Computed elastic constant C33, elastic constant C12 and maximum zone-centre phonon frequency without LO shift of crystals that contain boron

The following table covers 13 crystals that contain boron and gives their elastic constant C33, elastic constant C12 and maximum zone-centre phonon frequency without LO shift as calculated with PBE in the unnamed plane-wave code. The calculations do not produce the mean atomic mass. The formula determines it.

| crystal | C33 (GPa) | mean atomic mass (u) | C12 (GPa) | max. phonon at Γ, no LO shift (cm⁻¹) |
|---|---|---|---|---|
| Si2B13 (R-3m) | 292.47 | 13.1 | 120 | 999.36 |
| GaB5P6 (P31m) | 378.13 | 25.8 | 63 | 781.94 |
| InBSb2 (R3m) | 113.27 | 92.3 | 33 | 495.67 |
| InB3N4 (P3m1) | 574.20 | 25.4 | 101 | 1176.32 |
| YIn2BN4 (I4/mmm) | 476.61 | 48.2 | 51 | 945.17 |
| AlBP2 (P3m1) | 290.47 | 24.9 | 45 | 684.60 |
| MgB2 (P6/mmm) | 257.07 | 15.3 | 55 | 688.08 |
| VMnB2O6 (R-3) | 187.66 | 22.3 | 120 | 1160.17 |
| HfB2 (P6/mmm) | 448.34 | 66.7 | 67 | 799.81 |
| B6Sb (R-3m) | 302.28 | 26.7 | 105 | 963.50 |
| In3BAs2P2 (R3m) | 140.47 | 70.9 | 46 | 677.04 |
| B4P3N (R3m) | 480.56 | 18.8 | 135 | 958.93 |
| InBSbAs (R3m) | 51.42 | 80.6 | 63 | 675.65 |

- Crystals with a higher elastic constant C33 mostly have a higher maximum zone-centre phonon frequency without LO shift as well.
- Compare GaB5P6 and VMnB2O6. The elastic constant C33 of GaB5P6 is higher, 378.13 GPa against 187.66 GPa, yet its maximum zone-centre phonon frequency without LO shift of 781.94 cm⁻¹ is lower than the 1160.17 cm⁻¹ of VMnB2O6.
- The pair of YIn2BN4 and Si2B13 likewise runs against the trend. Although YIn2BN4 has a higher elastic constant C33 (476.61 GPa, against 292.47 GPa), its maximum zone-centre phonon frequency without LO shift is lower, at 945.17 cm⁻¹ compared with 999.36 cm⁻¹ for Si2B13.
- InB3N4 tops the table in elastic constant C33 with 574.20 GPa. InBSbAs sits at the bottom with 51.42 GPa.
- Averaged over the 3 crystals that contain nitrogen, the elastic constant C33 is 510.46 GPa. The other crystals average 246.16 GPa.
- Si2B13 and AlBP2 have nearly the same elastic constant C33, 292.47 GPa and 290.47 GPa, but clearly different maximum zone-centre phonon frequencies without LO shift, 999.36 cm⁻¹ and 684.60 cm⁻¹.